For 10 crystals of two elements, we calculated the mean nearest-neighbour distance and density of states near the Fermi level with LDA as implemented in VASP 6.6.1.

| crystal | structure | mean nearest-neighbour distance (Å) | DOS within 0.2 eV of the Fermi level (states/eV per atom) |
|---|---|---|---|
| Al3Rh | P6_3/mmc | 2.48 | 0.209 |
| GeH | P4_2/mmc | 2.05 | 0.285 |
| PbC | R-3m | 1.88 | 0.338 |
| TaP | P6_3/mmc | 2.51 | 0.445 |
| SeS | P4/mmm | 2.62 | 0.479 |
| CuMo | P4/mmm | 2.54 | 0.655 |
| CuPt | P4mm | 2.54 | 0.749 |
| NbCu | WC type | 2.70 | 0.775 |
| TiAl | CsCl type | 2.71 | 1.160 |
| ZrAu | CsCl type | 2.91 | 1.249 |

- ZrAu shows the largest mean nearest-neighbour distance, 2.91 Å. At the other end, PbC has the smallest mean nearest-neighbour distance, 1.88 Å.
- On the whole, the mean nearest-neighbour distance and the density of states near the Fermi level rise together, with a larger mean nearest-neighbour distance mostly matching a higher density of states near the Fermi level.
- The tendency does not hold for Al3Rh and PbC. Although Al3Rh has a larger mean nearest-neighbour distance, 2.48 Å compared with 1.88 Å, its density of states near the Fermi level of 0.209 states/eV per atom is lower than the 0.338 states/eV per atom of PbC.